**The shear modulus, band gap and longitudinal speed of sound of crystals of four elements**

The following table summarises the shear modulus, band gap and longitudinal speed of sound obtained so far for 6 crystals of four elements. Every value comes from a calculation with PBEsol, run in VASP 6.6.1.

```
crystal      structure  shear modulus (GPa)  band gap (eV)  longitudinal speed of sound (km/s)
Sc4NiPd3Sb4      P-43m                 55.7            0.2                                 5.1
Zn4TeSeS2         Pmm2                 29.4            1.1                                 4.6
CdCu2SiTe4       I-42m                 22.8            0.4                                 3.8
AlCd2AgTe4       I-42m                 15.6            0.9                                 3.4
TaCoIrRu          Pmmm                162.9            0.0                                 5.7
K2PtI3Br          Amm2                  5.6            1.1                                 2.0
```

In most cases, the crystals whose band gap is larger are those whose shear modulus is lower. Against this trend, Zn4TeSeS2 combines a larger band gap than AlCd2AgTe4 (1.1 eV versus 0.9 eV) with a shear modulus that is higher (29.4 GPa versus 15.6 GPa).